For 6 crystals that contain titanium, the densities of states near the Fermi level were calculated with rev-vdW-DF2, using Quantum ESPRESSO 7.5, and are summarised in the table. All calculations were performed on structures relaxed with r2SCAN. Mean atomic masses are given for reference and were obtained from the formulae, not from the calculations.

```
crystal    structure  DOS within 0.2 eV of the Fermi level (states/eV per atom)  mean atomic mass (u)
HfTiCN            Cm                                                      0.317                    63
TiWN              Cm                                                      0.371                    82
HfTiNb2N4       P2/m                                                      0.413                    59
Ti2AlRu3      P4/mmm                                                      0.424                    71
Ti4AlSiN2      P-6m2                                                      0.464                    34
Ti2TaRu4W     P4/mmm                                                      1.228                   108
```

The density of states near the Fermi level is highest for Ti2TaRu4W, with 1.228 states/eV per atom, and lowest for HfTiCN, with 0.317 states/eV per atom. A clear connection between the density of states near the Fermi level and the mean atomic mass is not apparent in these data.